Calculations with PBE in VASP 6.6.1 were carried out for 11 crystals that contain silicon. The table gives the resulting volume per atom and density. Mean atomic masses are included for reference. They follow from the formula and are not outputs of the calculations.

| crystal | volume per atom (Å³) | mean atomic mass (u) | density (g/cm³) |
|---|---|---|---|
| HfNb2Si2O2 (I4/mmm) | 14.34 | 64.64 | 7.485 |
| Nb2SiO (P-3m1) | 14.76 | 57.47 | 6.466 |
| Zr5Si (R32) | 21.43 | 80.70 | 6.252 |
| Si2Sn3 (P6/mmm) | 24.03 | 82.46 | 5.698 |
| SiTe2 (F-43m) | 29.98 | 94.43 | 5.230 |
| CoSiGe3 (P6/mmm) | 21.14 | 60.98 | 4.790 |
| SiGe6 (R-3) | 23.31 | 66.27 | 4.721 |
| Ti2Si3 (R-3m) | 15.39 | 36.00 | 3.884 |
| Si4N (Cm) | 15.00 | 25.27 | 2.797 |
| Al3SiNO (P2/m) | 14.64 | 23.17 | 2.628 |
| ZrSi2O6 (C222) | 17.42 | 27.04 | 2.578 |

At the two ends of the range in volume per atom are HfNb2Si2O2, with 14.34 Å³, and SiTe2, with 29.98 Å³. In general, the volume per atom is larger where the mean atomic mass is higher, with some exceptions. Not every pair follows the trend, however. HfNb2Si2O2 has a higher mean atomic mass than ZrSi2O6, with 64.64 u compared with 27.04 u, but its volume per atom of 14.34 Å³ is smaller than the 17.42 Å³ of ZrSi2O6. Among the crystals in the table, 4 contain oxygen. Their mean volume per atom is 15.29 Å³, while that of the rest is 21.47 Å³.